# Electron affinity, interlayer binding energy and band gap of sheets that contain sulfur

For 7 sheets that contain sulfur, we calculated the electron affinity, interlayer binding energy and band gap with PBE+D3(BJ) as implemented in GPAW 26.7.0.

| crystal | form | electron affinity (eV) | binding energy of the two layers (J/m²) | band gap (eV) |
|---|---|---|---|---|
| GaS | turned 180°, S over Ga | 3.91 | 0.2776 | 2.090 |
| WS2 | turned 180°, S over S | 3.85 | 0.3635 | 1.648 |
| SnS2 | turned 180°, S over S | 5.27 | 0.1841 | 1.471 |
| PtS2 | parallel, S over S | 4.70 | 0.2679 | 1.326 |
| MoS2 | turned 180°, S over a hollow | 4.18 | 0.4678 | 1.250 |
| HfS2 | parallel, S over S | 5.23 | 0.2589 | 1.103 |
| ZrS2 | turned 180°, S over S | 5.44 | 0.2689 | 0.944 |

On the whole, the electron affinity and the band gap move in opposite directions, with a larger electron affinity mostly matching a smaller band gap. The tendency does not hold for SnS2 and MoS2. Although SnS2 has a larger electron affinity, 5.27 eV compared with 4.18 eV, its band gap of 1.471 eV is larger than the 1.250 eV of MoS2. The electron affinity is largest for ZrS2 and smallest for WS2.